For 7 crystals of space group P4/mmm that contain oxygen, the table gives lattice parameter a and band gap. The values come from revTPSS calculations run in VASP 6.6.1. The mean atomic mass is not a calculated result. It follows from the formula.

| crystal | a (Å) | mean atomic mass (u) | band gap (eV) |
|---|---|---|---|
| HfSn3O6 | 4.1002 | 63.1 | 1.8 |
| SrZrAl2O6 | 3.6943 | 32.9 | 1.8 |
| SrCaO2 | 3.5484 | 39.9 | 3.4 |
| KLaZr2O6 | 4.1215 | 45.6 | 3.1 |
| KLaTi2O6 | 3.9193 | 37.0 | 1.9 |
| ZrTiPb2O6 | 4.0784 | 64.9 | 1.7 |
| Sr2TiSnO6 | 4.0221 | 43.8 | 2.0 |

Lattice parameter a ranges from 3.5484 Å for SrCaO2 up to 4.1215 Å for KLaZr2O6. On the whole, mean atomic mass follows lattice parameter a: where the lattice parameter a is larger, the mean atomic mass tends to be higher.

Compare KLaZr2O6 with ZrTiPb2O6. KLaZr2O6 has the larger lattice parameter a, 4.1215 Å against 4.0784 Å, and still its mean atomic mass of 45.6 u is lower than the 64.9 u of ZrTiPb2O6. Split by whether they contain strontium, the crystals differ in mean lattice parameter a: 3.7549 Å for those 3, 4.0549 Å for the others. HfSn3O6 and KLaZr2O6 have nearly the same lattice parameter a, 4.1002 Å and 4.1215 Å, but clearly different mean atomic masses, 63.1 u and 45.6 u.

Whether each of these crystals can be made is not settled by such calculations, and some of them exist only on paper.